Calculated with r2SCAN in GPAW 26.7.0, the lattice parameter a and Fermi velocity of 17 crystals of the NiAs type are collected in the table below. The mean atomic mass column is derived from each formula rather than computed.

\begin{tabular}{lrrr}
\hline
crystal & a (Å) & mean atomic mass (u) & mean Fermi velocity (×10⁵ m/s) \\
\hline
TaGe & 3.081 & 126.8 & 5.379 \\
VS & 3.188 & 41.5 & 3.416 \\
WP & 3.225 & 107.4 & 7.098 \\
ZrS & 3.398 & 61.6 & 4.033 \\
SbS & 3.617 & 76.9 & 8.842 \\
KS & 3.756 & 35.6 & 2.788 \\
InP & 3.853 & 72.9 & 6.371 \\
CoTe & 3.861 & 93.3 & 3.592 \\
LaI & 3.977 & 132.9 & 3.753 \\
RhTe & 4.029 & 115.3 & 5.541 \\
MnSb & 4.143 & 88.3 & 5.760 \\
CuSn & 4.145 & 91.1 & 11.736 \\
MnBi & 4.303 & 132.0 & 6.871 \\
PtPb & 4.320 & 201.1 & 8.493 \\
AuSn & 4.351 & 157.8 & 11.857 \\
InBi & 4.357 & 161.9 & 8.583 \\
PtBi & 4.378 & 202.0 & 9.493 \\
\hline
\end{tabular}

The lattice parameter a ranges from 3.081 Å for TaGe to 4.378 Å for PtBi. In most pairs, the crystal with the larger lattice parameter a also has the higher mean atomic mass. The tendency fails for InP and TaGe. Although InP has the larger lattice parameter a, 3.853 Å against 3.081 Å, its mean atomic mass of 72.9 u is lower than the 126.8 u of TaGe.